Listed below are 9 films with (10-10) faces with their work function, mean nearest-neighbour distance and surface energy, as calculated with r2SCAN+rVV10 in the unnamed plane-wave code.

```
crystal	crystal structure	film	work function (eV)	mean nearest-neighbour distance (Å)	surface energy (J/m²)
CoS(10-10)	NiAs type	8.6 Å	5.340	2.23	1.0
Y(10-10)	hcp	9.3 Å	3.449	3.47	1.2
Cu3Ge(10-10)	P6_3/mmc	13.6 Å	4.747	2.53	1.4
MgSc2N(10-10)	P6_3/mmc	13.9 Å	3.315	2.41	1.6
AlNi(10-10)	R-3m	8.7 Å	4.509	2.38	1.8
MgGa3Ni4(10-10)	R-3m	5.9 Å	4.243	2.39	1.9
Nb2Al3Cu(10-10)	P6_3/mmc	8.8 Å	4.285	2.59	2.5
NbN(10-10)	NiAs type	5.2 Å	3.705	2.13	2.7
CoRe3(10-10)	P6_3/mmc	9.2 Å	4.817	2.59	3.8
```

The mean nearest-neighbour distance ranged from 2.13 Å for NbN(10-10) to 3.47 Å for Y(10-10). The mean nearest-neighbour distance and the work function showed no evident connection among these crystals.